# Bulk modulus, elastic constant C44, transverse speed of sound and longitudinal speed of sound of crystals of space group P4/mmm

Below are bulk modulus, elastic constant C44, transverse speed of sound and longitudinal speed of sound for 18 crystals of space group P4/mmm. All values come from PET-OMat-S calculations run in UPET 0.3.1.

\begin{tabular}{lrrrr}
\hline
crystal & bulk modulus (GPa) & C44 (GPa) & transverse speed of sound (km/s) & longitudinal speed of sound (km/s) \\
\hline
RbSr3AsSe2 & 27.94 & 11.2 & 2.04 & 3.63 \\
CdSnTeS & 47.82 & 16.5 & 1.97 & 3.63 \\
MgHgTeSe & 51.02 & 19.5 & 1.85 & 3.45 \\
InCuAu2 & 103.84 & 29.5 & 1.19 & 3.09 \\
Ti2NbAl12Mo & 113.73 & 91.0 & 4.53 & 7.46 \\
MnRu3 & 121.20 & 173.1 & 3.48 & 5.19 \\
VZn2Au & 124.64 & 55.2 & 1.96 & 4.13 \\
PrVSO2 & 127.06 & 23.7 & 3.14 & 6.00 \\
CoPt & 152.35 & 117.9 & 2.52 & 4.26 \\
Al2CuRu & 153.83 & 99.2 & 3.58 & 6.31 \\
Zr2AsN & 162.44 & 58.3 & 3.56 & 6.39 \\
Al4Ni3Ru & 167.98 & 121.4 & 3.72 & 6.68 \\
Ca2TiVO6 & 174.01 & 84.0 & 3.95 & 8.06 \\
AlInPt5 & 174.76 & 59.7 & 1.80 & 3.91 \\
Al6CoPtRh4 & 184.45 & 102.8 & 2.91 & 5.74 \\
V2AlFe3 & 185.67 & 98.5 & 3.63 & 6.65 \\
TaRhRu2 & 255.62 & 168.8 & 2.94 & 5.50 \\
VCrN2 & 262.60 & 80.6 & 4.33 & 8.20 \\
\hline
\end{tabular}

In general, the longitudinal speed of sound increases with the transverse speed of sound, though not in every case. The trend does not always hold. RbSr3AsSe2 has a higher transverse speed of sound than VZn2Au (2.04 km/s against 1.96 km/s), yet its longitudinal speed of sound is lower: 3.63 km/s compared with 4.13 km/s. Crystals that contain vanadium, 5 in number, average 6.61 km/s in longitudinal speed of sound, compared with 5.02 km/s for the rest. The longitudinal speed of sound ranges from 3.09 km/s for InCuAu2 to 8.20 km/s for VCrN2.